### Band gaps of crystals that contain aluminium

The band gaps of 9 crystals that contain aluminium are tabulated below. I obtained them from calculations with PBEsol0, carried out in VASP 6.6.1. All structures used here had already been relaxed with PBE. Unlike the calculated columns, the mean atomic mass needs nothing beyond the formula.

```
crystal,structure,mean atomic mass (u),band gap (eV)
ScAl7N8,Pm,21.62,5.842
AlIn2Cu3O6,C2/m,45.27,2.666
Al2CdTe4,I-4,96.68,2.936
AlGaBAs3,P3m1,55.38,1.317
YAl3N4,Cmmm,28.23,3.558
AlGaInAs3,P3m1,72.72,1.410
LiAlO2,P3m1,16.48,4.249
Al4SbP3,Pmm2,40.33,1.857
Al2BAsN4,Pm,24.47,2.930
```

Mean atomic mass and band gap broadly move in opposite directions. Most crystals with a higher mean atomic mass have a smaller band gap. Not every crystal fits. Compared with Al4SbP3, Al2CdTe4 has a higher mean atomic mass (96.68 u versus 40.33 u) but a larger band gap (2.936 eV versus 1.857 eV). No crystal in the table exceeds ScAl7N8 in band gap (5.842 eV), and none falls below AlGaBAs3 (1.317 eV).